**Table of defect formation energy and maximum shift of a host atom for point defects in crystals that contain nitrogen**

I calculated the defect formation energy and maximum shift of a host atom of 17 point defects in crystals that contain nitrogen with SevenNet-l3i5, using SevenNet, and collect the results in the table below.

| crystal | crystal structure | defect | defect formation energy (eV) | max. shift of a host atom (Å) |
|---|---|---|---|---|
| Hf3N4 | I-43d | H interstitial, cell of 29 atoms | 1.3 | 0.19 |
| GaAlN2 | P3m1 | Al vacancy, +0.5% biaxial strain in the (0001) plane, cell of 35 atoms | 9.4 | 0.24 |
| Ta2WMoN4 | P3m1 | W-on-Ta antisite (site 2 of 2), cell of 32 atoms | 1.7 | 0.09 |
| W2Mo3N5 | P-6m2 | N vacancy (next to 6 Mo), cell of 39 atoms | 1.5 | 0.19 |
| Fe3Mo3N | Fd-3m | Mo interstitial, cell of 29 atoms | 4.9 | 0.25 |
| SiGe5N8 | Pm | Ge vacancy (site 4 of 5), cell of 27 atoms | 9.1 | 0.13 |
| Al7GaN8 | Cm | N vacancy (site 5 of 8), cell of 31 atoms | 6.4 | 0.10 |
| HfTi2N3 | P2/m | N vacancy (site 2 of 4), cell of 23 atoms | 3.5 | 0.04 |
| AlBN2 | P3m1 | N-on-Al antisite, cell of 36 atoms | 7.0 | 0.22 |
| Hf4Al2CN | P-3m1 | Hf vacancy (next to 3 N), cell of 31 atoms | 3.1 | 0.14 |
| GaInN2 | P3m1 | N-on-Ga antisite, cell of 36 atoms | 5.7 | 0.41 |
| YScN2 | P4/mmm | Sc interstitial, cell of 33 atoms | 4.3 | 0.68 |
| ScAl3N4 | Pm-3m | N vacancy (next to 4 Al and 2 Sc), cell of 31 atoms | 4.5 | 0.14 |
| Cu3N | ReO3 type | N vacancy, cell of 31 atoms | 1.4 | 0.13 |
| AlGa3In4N8 | P-4 | N interstitial, cell of 33 atoms | 2.8 | 0.61 |
| Al3InN4 | Pm-3m | N vacancy (next to 6 Al), cell of 31 atoms | 5.0 | 0.09 |
| GaInAsN | P3m1 | N-on-As antisite (next to 3 Ga and 1 In), cell of 36 atoms | 0.1 | 1.23 |

I see no systematic connection between the maximum shift of a host atom and the defect formation energy in these data. I find the largest maximum shift of a host atom for the N-on-As antisite in GaInAsN (1.23 Å) and the smallest maximum shift of a host atom for the N vacancy in HfTi2N3 (0.04 Å). Of the crystals in the table, 4 contain indium. Their maximum shift of a host atom averages 0.58 Å, against 0.20 Å for all others.